The table below lists the maximum atomic spin moment and gap between filled and empty levels of 11 point defects in crystals that contain oxygen, all calculated with LAK in VASP 6.6.1. The crystal structures were relaxed with PBE beforehand.

```
crystal    crystal structure                                           defect  max. spin moment of an atom (μB)  gap between filled and empty levels (eV)
TaNbO5                  C2/m                     Nb vacancy, cell of 27 atoms                             0.389                                      1.76
HfSn3O8                 C2/m                                          12.5% N                             0.653                                      2.11
Ca2WMoO8                  C2                                          6.25% N                             0.553                                      1.47
GeO2                    Cmmm  25% B, +0.75% biaxial strain in the (110) plane                             0.376                                      0.00
Zr2HfTiO8              I-42m                       Nb-doped, cell of 24 atoms                             0.710                                      0.29
NbSbO5                    Cc                     Nb vacancy, cell of 27 atoms                             1.339                                      0.85
Ba2LuNbO6              Fm-3m                     Ba vacancy, cell of 29 atoms                             0.190                                      0.00
LuAlO3                    Cm       Lu vacancy (7-fold site), cell of 29 atoms                             0.427                                      0.00
ZrHfSi2O8                I-4                       In-doped, cell of 24 atoms                             0.105                                      0.00
MgSeO                     R3                        N-doped, cell of 24 atoms                             0.243                                      0.00
HfO2                P4_2/mnm                        N-doped, cell of 24 atoms                             0.563                                      1.94
```

Maximum atomic spin moment and gap between filled and empty levels tend to move together here. The crystals with a larger maximum atomic spin moment mostly show a larger gap between filled and empty levels. Nb-doped Zr2HfTiO8 and the Nb vacancy in TaNbO5 go against this. Nb-doped Zr2HfTiO8 has the larger maximum atomic spin moment of the two (0.710 μB against 0.389 μB), yet its gap between filled and empty levels is smaller: 0.29 eV against 1.76 eV. The same thing happens with the Nb vacancy in NbSbO5 and N-doped HfO2. With 1.339 μB, the Nb vacancy in NbSbO5 has the larger maximum atomic spin moment (against 0.563 μB for N-doped HfO2), but its gap between filled and empty levels is smaller: 0.85 eV against 1.94 eV.